Electron affinity, minimum direct gap and surface energy computed for a set of films with (001) faces

We calculated electron affinity, minimum direct gap and surface energy for 17 films with (001) faces. All values come from PBEsol calculations carried out in VASP.

| crystal | crystal structure | film | electron affinity (eV) | minimum direct gap (eV) | surface energy (J/m²) |
|---|---|---|---|---|---|
| Li4HN(001) | I4_1/a | 4.9 Å | 1.42 | 1.19 | 0.846 |
| Na2S(001) | Pnma | 8.3 Å | 1.89 | 1.90 | 0.398 |
| HfO2(001) | rutile | 9.6 Å | 2.07 | 4.01 | 1.891 |
| Na3AlP2(001) | Ibam | 4.5 Å | 2.15 | 1.05 | 0.504 |
| RbSO2F(001) | P2_1/m | 20.4 Å | 2.28 | 4.04 | 0.068 |
| LiMgN(001) | Pnma | 10.0 Å | 2.49 | 0.55 | 1.865 |
| PbSe(001) | rock salt | 6.1 Å | 3.26 | 1.13 | 0.193 |
| ScInO3(001) | C2/m | 13.1 Å | 3.70 | 2.87 | 0.796 |
| MgNb2O5(001) | Cmcm | 4.9 Å | 3.84 | 1.28 | 0.692 |
| HfTiO4(001) | C2/m | 21.7 Å | 4.03 | 3.14 | 0.953 |
| AlAs(001) | Pa-3 | 10.4 Å | 4.20 | 1.38 | 0.617 |
| YGaO3(001) | C2/m | 6.0 Å | 4.26 | 2.15 | 1.418 |
| TiSiO4(001) | P2/c | 6.7 Å | 4.30 | 1.91 | 1.315 |
| HfSnO4(001) | P2_1/c | 10.7 Å | 4.36 | 2.37 | 1.485 |
| ZnO(001) | rock salt | 10.7 Å | 4.40 | 2.23 | 0.746 |
| ZrSnO4(001) | I4_1/amd | 3.4 Å | 5.57 | 0.78 | 1.437 |
| AgIO4(001) | I4_1/a | 5.8 Å | 6.81 | 0.79 | 0.198 |

Among these crystals, AgIO4(001) has the largest electron affinity, 6.81 eV, and Li4HN(001) has the smallest, 1.42 eV. Sorting the crystals by electron affinity does not bring any clear order into their surface energies. With electron affinities of 4.36 eV and 4.40 eV, HfSnO4(001) and ZnO(001) are almost alike in this respect, but the surface energy is 1.485 J/m² for HfSnO4(001) and 0.746 J/m² for ZnO(001). Averaged over the 11 crystals that contain oxygen, the electron affinity is 4.15 eV, while the remaining crystals average 2.57 eV.